The table below lists the effective electron mass and minimum direct gap of 13 crystals that contain indium, which I calculated with LDA in GPAW 26.7.0.

| crystal | structure | electron mass (mₑ) | minimum direct gap (eV) |
|---|---|---|---|
| InCdS2Cl | P2/m | 0.186 | 0.763 |
| Sc2AlIn3N6 | C2/m | 0.567 | 2.591 |
| InAlN2 | P3m1 | 0.164 | 1.099 |
| AlInO3 | R32 | 0.279 | 3.049 |
| YInAg2S4 | I-4 | 0.263 | 1.342 |
| YSc3InN5 | Cm | 0.378 | 1.241 |
| Ga3InSeS3 | P3m1 | 0.149 | 1.072 |
| Al2GaInN4 | P-42m | 0.225 | 2.075 |
| NaInO2 | R-3m | 0.279 | 2.261 |
| Al3In3As5P | P3m1 | 0.050 | 0.477 |
| InBN2 | P3m1 | 0.212 | 0.934 |
| CsInO2 | P6_3/mmc | 0.292 | 2.314 |
| Al2GaInS6 | R3 | 0.159 | 1.830 |

Sorting by minimum direct gap roughly sorts by effective electron mass too, since larger minimum direct gaps tend to come with larger effective electron masses. An exception is Al2GaInN4: its minimum direct gap is larger than that of YSc3InN5 (2.075 eV against 1.241 eV), yet its effective electron mass is smaller (0.225 mₑ against 0.378 mₑ). I get the largest minimum direct gap for AlInO3, at 3.049 eV, and the smallest minimum direct gap for Al3In3As5P, at 0.477 eV.